## Computed ionisation energy, minimum direct gap and electron affinity for films that contain oxygen

Here we have 10 films that contain oxygen, and for each one the table lists the ionisation energy, minimum direct gap and electron affinity, all calculated with HSEsol in the unnamed code. One thing to keep in mind is that the structures were relaxed beforehand with a different method, PBEsol.

```
crystal	crystal structure	film	ionisation energy (eV)	minimum direct gap (eV)	electron affinity (eV)
SiGeN2O(100)	P2_1	19.2 Å	7.74	4.641	3.217
Mg3ZnO4(110)	P4/mmm	10.6 Å	5.78	4.521	1.729
SnSiO4(100)	I-4	5.3 Å	8.98	4.370	4.724
HgSO4(100)	Pmn2_1	6.6 Å	8.66	3.802	5.255
TiO2(110)	–	12 Å, O at the surface	7.84	3.767	4.086
MgO(110)	rock salt	11.9 Å	5.56	3.541	2.023
CuScO2(11-20)	P6_3/mmc	6.4 Å	5.02	3.483	1.534
BaSrZn2S2O2(010)	Amm2	5.8 Å	5.48	3.171	2.312
WTeO6(10-10)	R-3	7.3 Å	9.09	2.437	6.651
InAgO2(11-20)	R-3m	4.9 Å	5.81	1.786	4.021
```

Nothing in the table has an ionisation energy above that of WTeO6(10-10), 9.09 eV, or below that of CuScO2(11-20), 5.02 eV. As a rough rule in this table, a higher ionisation energy goes along with a larger electron affinity, with some exceptions. One exception is Mg3ZnO4(110) against BaSrZn2S2O2(010): Mg3ZnO4(110) has the higher ionisation energy (5.78 eV against 5.48 eV), yet its electron affinity is smaller, 1.729 eV against 2.312 eV. Now Mg3ZnO4(110) and InAgO2(11-20) are almost equal in ionisation energy, 5.78 eV and 5.81 eV, yet their electron affinity differs clearly, 1.729 eV against 4.021 eV.